Computed distance to the site's neighbours and change in volume per atom for a set of point defects in crystals that contain tungsten

The table below lists the distance to the site's neighbours and change in volume per atom of 10 point defects in crystals that contain tungsten. All values were calculated with PET-OMat-S in UPET 0.3.1.

```
crystal,crystal structure,defect,mean distance to neighbours (Å),change in volume (%)
WP2,Cmc2_1,6.25% C,1.8745,-2.6
Rh2WO6,P4_2/mnm,"V-doped, cell of 36 atoms",1.9756,-1.2
WB2,P6_3/mmc,"Cr-doped, cell of 48 atoms",2.3099,-0.8
HfWO5,Pmma,"Mo-doped, cell of 28 atoms",1.9186,-0.5
W3MoO12,Cm,4.17% N,1.8056,-0.4
TaW2,Fmmm,"6.25% Nb, −1.2% biaxial strain in the (001) plane",2.9729,0.4
ZrWS2,Pmm2,6.25% Se,2.6509,0.9
V3Al2WC2,P3m1,"Nb-doped, cell of 32 atoms",2.1468,1.5
TiTaW2,P2/m,6.25% Bi,3.0568,1.7
ZrAl6W,C2/m,"8.33% Sn, +1% biaxial strain in the (001) plane",2.9161,1.7
```

The distance to the site's neighbours ranges from 1.8056 Å for W3MoO12 with 4.17% N to 3.0568 Å for TiTaW2 with 6.25% Bi. A larger change in volume per atom mostly goes with a larger distance to the site's neighbours in this table, but not in every case.

The trend does not hold everywhere. Compared with V-doped Rh2WO6, W3MoO12 with 4.17% N has a larger change in volume per atom (-0.4 % against -1.2 %), but its distance to the site's neighbours is smaller (1.8056 Å against 1.9756 Å). The table can be split into the 3 crystals that contain oxygen and the rest. The mean distance to the site's neighbours is 1.8999 Å for the first group and 2.5611 Å for the second.